Here we collect calculated minimum direct gap, lattice parameter a and maximum zone-centre phonon frequency without LO shift for 7 crystals of space group Ima2. The calculations used PBE+D3(BJ) and were run in VASP.

| crystal | minimum direct gap (eV) | a (Å) | max. phonon at Γ, no LO shift (cm⁻¹) |
|---|---|---|---|
| SiPI | 0.8 | 5.8969 | 569 |
| SiAsCl | 1.1 | 5.7339 | 500 |
| SiPBr | 1.3 | 5.7339 | 598 |
| SiPCl | 1.6 | 5.6133 | 618 |
| BeIBr | 4.5 | 5.7219 | 547 |
| BeBrF | 5.5 | 4.8045 | 925 |
| BeBrCl | 5.8 | 5.3368 | 649 |

The minimum direct gap ranges from 0.8 eV for SiPI to 5.8 eV for BeBrCl. The lattice parameter a and the minimum direct gap tend to move in opposite directions here: a larger lattice parameter a usually comes with a smaller minimum direct gap. The trend does not hold for BeIBr and SiPCl. The lattice parameter a is 5.7219 Å for BeIBr and 5.6133 Å for SiPCl, while the minimum direct gap is 4.5 eV and 1.6 eV respectively, so the minimum direct gap of BeIBr is larger. Compare SiPBr and BeIBr. Their lattice parameters a are almost equal, 5.7339 Å and 5.7219 Å, while the minimum direct gap is 1.3 eV for SiPBr and 4.5 eV for BeIBr.